Lattice parameter a, effective electron mass and effective hole mass of crystals of space group P-6m2 that contain sulfur from calculation

We calculated the lattice parameter a, effective electron mass and effective hole mass of 11 crystals of space group P-6m2 that contain sulfur with PBE as implemented in VASP, and the table that follows reports the values obtained.

```
crystal,a (Å),electron mass (mₑ),hole mass (mₑ)
Lu2ZrS2N2,3.56,0.555,0.258
Y2ZrS2N2,3.61,0.670,0.261
La2ZrS2N2,3.72,0.299,0.268
BeAl2P2S,3.74,0.356,0.413
Lu2BeP2S,4.04,0.563,0.398
NaLiS2,4.27,0.502,1.561
Lu2Se2S,4.28,1.075,0.264
Y2Te2S,4.48,0.839,0.245
Y2MgS4,4.59,0.769,1.928
La2Se2S,4.63,0.922,0.442
BaLa3As3S,5.22,1.089,0.371
```

On the whole, the effective electron mass is larger where the lattice parameter a is larger, even if not every pair of crystals follows this pattern. Not all crystals follow the trend, as NaLiS2 and Y2ZrS2N2 show. The lattice parameter a is larger for NaLiS2 (4.27 Å versus 3.61 Å), but the effective electron mass of NaLiS2, 0.502 mₑ, is smaller than that of Y2ZrS2N2, 0.670 mₑ. In the results for La2ZrS2N2 and Lu2ZrS2N2, the expected ordering is broken once more, as the effective electron mass of La2ZrS2N2, 0.299 mₑ, is smaller than the 0.555 mₑ of Lu2ZrS2N2, even though La2ZrS2N2 has the larger lattice parameter a, with 3.72 Å compared with 3.56 Å. With lattice parameter a values of 4.27 Å and 4.28 Å, NaLiS2 and Lu2Se2S are nearly equal in this respect, while their effective electron mass values, 0.502 mₑ and 1.075 mₑ, are clearly apart. Of all the crystals listed, BaLa3As3S shows the largest effective electron mass (1.089 mₑ) and La2ZrS2N2 the smallest (0.299 mₑ).